Below are 9 crystals of space group R3m with their Fermi velocity and volume per atom. The values come from calculations with r2SCAN, run in VASP 6.6.1.

```
crystal  mean Fermi velocity (×10⁵ m/s)  volume per atom (Å³)
RuWC                                3.5                 11.70
ZrTiGe                              2.3                 20.28
MgCuSe2                             3.5                 23.17
Mn2NiCu                             2.5                 10.70
ZrTaSiC                             4.0                 15.04
InAgSn                             10.6                 23.46
NbTeS                               1.8                 24.09
In2AsN                              3.8                 21.49
TlAuP2                              6.1                 24.01
```

There is no clear link between the Fermi velocity and the volume per atom here.